**Results for crystals of two elements: Fermi velocity, degree of spin polarisation near the Fermi level, maximum atomic spin moment and density of states near the Fermi level**

This table gives calculated values, not measured ones: the Fermi velocity, degree of spin polarisation near the Fermi level, maximum atomic spin moment and density of states near the Fermi level of 9 crystals of two elements, obtained with revPBE in VASP 6.6.1. The crystal structures come from a prior relaxation with PBE.

| crystal | structure | mean Fermi velocity (×10⁵ m/s) | degree of spin polarisation (%) | max. spin moment of an atom (μB) | DOS within 0.2 eV of the Fermi level (states/eV per atom) |
|---|---|---|---|---|---|
| Ni2Pd | P-3m1 | 2.50 | 77 | 0.751 | 1.675 |
| Fe3Pt | Cu3Au type | 2.90 | 66 | 2.746 | 1.095 |
| FeNi | C2/m | 2.76 | 66 | 2.633 | 0.931 |
| FeSi | rock salt | 2.60 | 62 | 1.474 | 1.460 |
| FeNi3 | Cu3Au type | 3.20 | 61 | 2.920 | 0.758 |
| Co3Rh | Cmmm | 2.84 | 60 | 1.865 | 1.316 |
| NiPt | P4/mmm | 3.21 | 59 | 0.770 | 1.406 |
| Co3Rh | Cu3Au type | 2.84 | 57 | 1.805 | 1.316 |
| Co3Rh | P-6m2 | 3.23 | 47 | 1.791 | 1.013 |

FeNi3 marks the lower end of the density of states near the Fermi level values with 0.758 states/eV per atom, and Ni2Pd the upper end with 1.675 states/eV per atom. Where the density of states near the Fermi level is higher, the maximum atomic spin moment is mostly smaller.

The tendency does not hold between Co3Rh (Cmmm) and Co3Rh (P-6m2): the density of states near the Fermi level is 1.316 states/eV per atom for Co3Rh (Cmmm) and 1.013 states/eV per atom for Co3Rh (P-6m2), but the maximum atomic spin moment is 1.865 μB for Co3Rh (Cmmm) and 1.791 μB for Co3Rh (P-6m2), so Co3Rh (Cmmm) has the larger maximum atomic spin moment. Among the 4 crystals that contain iron, the mean density of states near the Fermi level is 1.061 states/eV per atom, against 1.345 states/eV per atom for all other entries.